This table holds calculated minimum direct gap, ionisation energy and electron affinity for 6 films that contain sodium. The method was HSE03, run in VASP 6.6.1. The calculations used structures already relaxed with a different method, PBE.

```
crystal         crystal structure                     film  minimum direct gap (eV)  ionisation energy (eV)  electron affinity (eV)
Na2BrCl(10-10)               R-3m                   10.8 Å                      3.8                   6.081                   2.310
NaBiS2(100)                  Fdd2                    8.1 Å                      2.4                   5.257                   2.954
NaMgAs(001)                P4/nmm                   21.6 Å                      1.5                   3.252                   1.766
Na2Li4Te3(111)                  –  11 Å, Na at the surface                      2.0                   3.163                   1.164
Na3P(0001)               P6_3/mmc                   13.3 Å                      0.9                   2.905                   2.044
NaLi2Bi(0001)                   –   8 Å, Na at the surface                      0.4                   2.128                   1.774
```

Of all the crystals here, Na2BrCl(10-10) has the largest minimum direct gap: 3.8 eV. At the other end sits NaLi2Bi(0001), with 0.4 eV. Here ionisation energy and minimum direct gap mostly rise together. A higher ionisation energy usually comes with a larger minimum direct gap. NaMgAs(001) and Na2Li4Te3(111) break the pattern. With 3.252 eV against 3.163 eV, NaMgAs(001) has the higher ionisation energy. Its minimum direct gap of 1.5 eV is smaller than the 2.0 eV of Na2Li4Te3(111).